Computed longitudinal speed of sound, elastic constant C11 and elastic constant C44 of selected crystals of two elements

For 12 crystals of two elements, the longitudinal speed of sound, elastic constant C11 and elastic constant C44 were calculated with MACE at the MACE-MPA-0 level. The results are given in the table.

```
crystal    structure  longitudinal speed of sound (km/s)  C11 (GPa)  C44 (GPa)
YMg        CsCl type                                4.86      62.91         43
LuTl3     Cu3Au type                                2.44      65.51         23
YZn        CsCl type                                4.19      83.08         42
InP      zinc blende                                4.86      92.91         39
LiAu8         I4/mmm                                3.00     154.30         31
CaO        rock salt                                7.93     202.11         78
NbZn3     Cu3Au type                                6.05     245.82        117
V2O3            R-3c                                7.63     282.33         67
TaO            Pm-3m                                5.26     369.45         87
TiB        rock salt                                8.69     415.53         69
PtIr3     Cu3Au type                                5.25     565.47        197
HfO2        fluorite                                6.08     581.60         60
```

Where the elastic constant C11 is higher, the longitudinal speed of sound is mostly higher too. Not every pair fits. For PtIr3 the elastic constant C11 is 565.47 GPa and the longitudinal speed of sound is 5.25 km/s. For CaO they are 202.11 GPa and 7.93 km/s. The longitudinal speed of sound of PtIr3 is lower, although its elastic constant C11 is higher. A further exception is observed for LiAu8 and YMg: the elastic constant C11 of LiAu8 is higher (154.30 GPa against 62.91 GPa), but its longitudinal speed of sound is lower than that of YMg (3.00 km/s against 4.86 km/s). Among the crystals listed, the elastic constant C11 is highest for HfO2, at 581.60 GPa, and lowest for YMg, at 62.91 GPa.